Minimum direct gap, mean nearest-neighbour distance and minimum optical phonon frequency in crystals that contain oxygen from calculations

This table lists the minimum direct gap, mean nearest-neighbour distance and minimum optical phonon frequency of 13 crystals that contain oxygen. The values were calculated with PBE in the unnamed code.

```
crystal     structure  minimum direct gap (eV)  mean nearest-neighbour distance (Å)  min. optical phonon at Γ (cm⁻¹)
NaYZr2O6        Fm-3m                      2.5                                 2.23                          −300.03
BaSr2Sn3O9      P-3m1                      1.1                                 2.22                          −132.81
Ca2TaInO6      P4/mmm                      2.8                                 2.14                          −165.69
Sr4NbAlO8        C2/m                      2.6                                 2.12                            89.75
NaLaTi2O6      P4/mmm                      2.2                                 2.10                           −76.60
HfTiO4          P-4m2                      2.4                                 1.98                          −136.15
LaLuAl2O6       P-3m1                      3.6                                 1.96                            83.74
HfGeO4          P-4m2                      1.0                                 1.96                            34.28
ScGa3O6            Cm                      2.6                                 1.93                            84.97
AlGaWO6       P-42_1m                      1.4                                 1.92                            63.04
Al3GaO6            R3                      4.6                                 1.89                           203.15
TiSi2SnO8        Cmmm                      1.8                                 1.85                           137.66
Lu2Si3N4O3    P-42_1m                      3.3                                 1.79                            52.16
```

Among these crystals, the mean nearest-neighbour distance is largest for NaYZr2O6, with 2.23 Å. It is smallest for Lu2Si3N4O3, with 1.79 Å. Most crystals with a higher minimum optical phonon frequency show a smaller mean nearest-neighbour distance. This does not have to hold for every pair. The trend does not hold for Sr4NbAlO8 and Lu2Si3N4O3. Sr4NbAlO8 has a minimum optical phonon frequency of 89.75 cm⁻¹, while Lu2Si3N4O3 has 52.16 cm⁻¹. However, Sr4NbAlO8 has a mean nearest-neighbour distance of 2.12 Å, which is larger than the 1.79 Å of Lu2Si3N4O3.

The table lists the phonon frequencies. Imaginary frequencies are written in it as negative values. Such a frequency shows that the structure is not stable in this form.